This table holds calculated volume per atom and Fermi velocity for 10 crystals that contain tellurium. The method was PBEsol, run in GPAW.

\begin{tabular}{lrrr}
\hline
crystal & structure & volume per atom (Å³) & mean Fermi velocity (×10⁵ m/s) \\
\hline
PtTe & rock salt & 20.76 & 11.357 \\
NaGaTeSe & P4mm & 23.35 & 7.237 \\
RhTe & zinc blende & 24.72 & 6.573 \\
RhTe2 & CdI2 type & 23.24 & 6.531 \\
GaSnTe2 & P4/mmm & 27.82 & 6.417 \\
NiTeSe & P3m1 & 19.28 & 5.508 \\
ZnCdTe2 & P4/mmm & 24.83 & 5.473 \\
TeSe & wurtzite & 42.49 & 3.325 \\
AlAuTe2 & P3m1 & 30.21 & 3.285 \\
ZrTe & zinc blende & 32.99 & 2.448 \\
\hline
\end{tabular}

Compare the Fermi velocity with the volume per atom. In most cases the crystal whose Fermi velocity is higher has the smaller volume per atom. Compare NaGaTeSe and NiTeSe. NaGaTeSe has the higher Fermi velocity, 7.237 ×10⁵ m/s against 5.508 ×10⁵ m/s. But its volume per atom, 23.35 Å³, is larger than the 19.28 Å³ of NiTeSe. TeSe and AlAuTe2 have almost the same Fermi velocity: 3.325 ×10⁵ m/s and 3.285 ×10⁵ m/s. Their volume per atom differs clearly, 42.49 Å³ against 30.21 Å³.